The numbers below are calculated, not measured: minimum optical phonon frequency, formation energy and maximum zone-centre phonon frequency without LO shift for 10 crystals that contain boron, obtained with PET-MAD-S 1.6+D3(BJ) in UPET 0.3.1. Unlike the other columns, the mean atomic mass is simply worked out from the formula.

| crystal | min. optical phonon at Γ (cm⁻¹) | formation energy (eV/atom) | mean atomic mass (u) | max. phonon at Γ, no LO shift (cm⁻¹) |
|---|---|---|---|---|
| AlB3N4 (Imm2) | -205.67 | -0.993 | 14.43 | 1548.13 |
| ScB7N8 (Cm) | 98.37 | -1.245 | 14.54 | 1530.79 |
| AlBN2 (P-6m2) | -157.32 | -0.560 | 16.45 | 1255.38 |
| B8AsPN6 (Pmm2) | -248.34 | -0.445 | 17.28 | 1604.77 |
| B4P3N (Pmm2) | 281.40 | -0.423 | 18.77 | 930.88 |
| ScAl3B2N6 (P1) | 241.53 | -1.447 | 19.30 | 967.06 |
| Al3GaB2N6 (P1) | 235.62 | -1.273 | 21.36 | 921.18 |
| InB7P4N4 (Pmm2) | -46.83 | -0.372 | 23.15 | 1266.25 |
| InB3N4 (Imm2) | -319.16 | -0.205 | 25.41 | 1661.44 |
| AlB7As8 (Imm2) | -185.51 | 0.372 | 43.88 | 1006.26 |

In this set, B4P3N has the highest minimum optical phonon frequency, 281.40 cm⁻¹, and InB3N4 the lowest, -319.16 cm⁻¹. There is a general tendency for the minimum optical phonon frequency to be lower when the maximum zone-centre phonon frequency without LO shift is higher, but it is a tendency, not a strict rule. Compare ScB7N8 with AlB7As8. Although ScB7N8 has the higher maximum zone-centre phonon frequency without LO shift, 1530.79 cm⁻¹ against 1006.26 cm⁻¹, its minimum optical phonon frequency of 98.37 cm⁻¹ is higher than that of AlB7As8, -185.51 cm⁻¹. AlB3N4 and ScB7N8 have nearly the same maximum zone-centre phonon frequency without LO shift (1548.13 cm⁻¹ and 1530.79 cm⁻¹), but their minimum optical phonon frequency differs clearly: -205.67 cm⁻¹ against 98.37 cm⁻¹. A quick word on the table: negative phonon frequencies are really imaginary frequencies, written with a minus sign by convention. Any such mode means that the structure isn't stable in this form. Whether every one of these crystals can be made is a separate question that these calculations do not answer. Some exist only on paper.